The table lists formation energy, Poisson's ratio, Debye temperature and longitudinal speed of sound for 7 crystals that contain tellurium, calculated with PBE in VASP.

```
crystal             formation energy (eV/atom)  Poisson's ratio  elastic Debye temperature (K)  longitudinal speed of sound (km/s)
MgCd4TeS4 (I-4m2)                       −0.729           0.3503                            214                                4.01
ZnCdHgTe3 (P3m1)                        −0.342           0.3251                            157                                3.00
ZnCd3Te2Se2 (Fmm2)                      −0.532           0.3297                            183                                3.42
Si2Te3S (C2)                            −0.170           0.2096                            171                                2.73
Hg4Te2SeS (P3m1)                        −0.131           0.3550                            135                                2.71
SnPb3Te4 (Pm-3m)                        −0.379           0.2436                            185                                3.13
MgCdTe2 (P3m1)                          −0.664           0.3397                            167                                3.34
```

The formation energy and the longitudinal speed of sound largely run against each other: a higher formation energy usually comes with a lower longitudinal speed of sound. An exception: the formation energy of ZnCd3Te2Se2 is higher than that of MgCdTe2 (−0.532 eV/atom against −0.664 eV/atom), whereas its longitudinal speed of sound is higher (3.42 km/s against 3.34 km/s). Hg4Te2SeS has the highest formation energy in the table, −0.131 eV/atom. The lowest formation energy, −0.729 eV/atom, belongs to MgCd4TeS4. Separating the 4 crystals that contain cadmium gives a mean formation energy of −0.567 eV/atom for them and −0.227 eV/atom for the rest.